Calculated values of basal-plane Drude plasma energy, density of states near the Fermi level, basal-plane product of resistivity and mean free path and volume per atom for 7 crystals of space group P-3m1 are collected in the table. The calculations used PBEsol in Quantum ESPRESSO.

```
crystal	basal-plane Drude plasma energy (eV)	DOS within 0.2 eV of the Fermi level (states/eV per atom)	basal-plane product of resistivity and mean free path (×10⁻¹⁶ Ω m²)	volume per atom (Å³)
Al2Cu	8.3	0.267	8.7	14.276
NiRu2	8.1	1.386	3.9	12.567
ZrHf2CN2	7.4	0.272	8.5	11.816
TiNb2C3	6.1	0.333	9.3	10.648
HfTaN2	6.0	0.408	8.0	11.165
Al3NiRu2	5.2	0.234	14.0	12.667
Sc2TiN3	5.0	0.221	12.3	10.409
```

Crystals with a higher density of states near the Fermi level mostly have a smaller basal-plane product of resistivity and mean free path, though not without exceptions. Compare TiNb2C3 with Al2Cu: TiNb2C3 has the higher density of states near the Fermi level, 0.333 states/eV per atom against 0.267 states/eV per atom, and still its basal-plane product of resistivity and mean free path (9.3 ×10⁻¹⁶ Ω m²) is larger than that of Al2Cu (8.7 ×10⁻¹⁶ Ω m²). At the top of the range, NiRu2 reaches a density of states near the Fermi level of 1.386 states/eV per atom. At the bottom stands Sc2TiN3 with 0.221 states/eV per atom.